Here 14 crystals of space group P3m1 that contain carbon appear with their elastic constant C33 and lattice parameter a, each computed with MACE-MPA-0 using MACE.

| crystal | C33 (GPa) | a (Å) |
|---|---|---|
| Ta2Mo2CN3 | 657.84 | 2.949 |
| Ta4NbVC2N4 | 565.16 | 2.968 |
| Ti3V3Al2C4 | 334.24 | 3.009 |
| NbWC | 402.61 | 3.083 |
| TaNbCrC3 | 497.50 | 3.105 |
| TiTaNbC3 | 552.89 | 3.134 |
| HfTa3P2C2 | 375.21 | 3.186 |
| HfNb2SiC2 | 267.52 | 3.228 |
| Zr5NbC3N3 | 455.67 | 3.277 |
| NbGaGeC | 113.25 | 3.322 |
| V2GeSnC2 | 119.23 | 3.358 |
| NbGeSnC | 100.46 | 3.420 |
| CdGeCO | 199.69 | 3.469 |
| Ta4GeSnC4 | 185.87 | 3.548 |

A larger lattice parameter a tends to go with a lower elastic constant C33. Compare TiTaNbC3 with Ti3V3Al2C4: TiTaNbC3 has the larger lattice parameter a (3.134 Å versus 3.009 Å) but the higher elastic constant C33 (552.89 GPa versus 334.24 GPa). CdGeCO and NbGaGeC form one more exception. CdGeCO has the larger lattice parameter a, 3.469 Å against 3.322 Å, but the elastic constant C33 of CdGeCO, at 199.69 GPa, is higher than the 113.25 GPa we find for NbGaGeC. Of the crystals, 5 contain germanium. Their mean lattice parameter a is 3.423 Å, compared with 3.104 Å for the rest.